## Computed change in volume per atom and distance to the site's neighbours of point defects in crystals that contain carbon

Each row is one of 9 point defects in crystals that contain carbon. The columns hold change in volume per atom and distance to the site's neighbours. The values come from r2SCAN calculations run in VASP 6.6.1.

```
crystal	crystal structure	defect	change in volume (%)	mean distance to neighbours (Å)
SiC	R3m	14.3% S	8.236	2.3549
C	diamond	Si-doped, cell of 32 atoms	5.057	1.7441
Si3C	C2/m	As-doped, cell of 32 atoms	4.364	2.0422
Hf3CN2	P-3m1	5.56% Pb	2.521	2.4914
Li2Se3C	P6_3/mcm	16.7% B	0.710	1.9517
TaSiC2	P3m1	In-doped, cell of 36 atoms	0.663	2.2204
TiTa3C4	Pm-3m	25% W	0.072	2.2402
Si4SnC5	R3m	25% P	-0.727	1.8867
Ti5Al2C3	R-3m	16.7% N	-0.928	2.1173
```

The distance to the site's neighbours does not follow the change in volume per atom in any clear way here.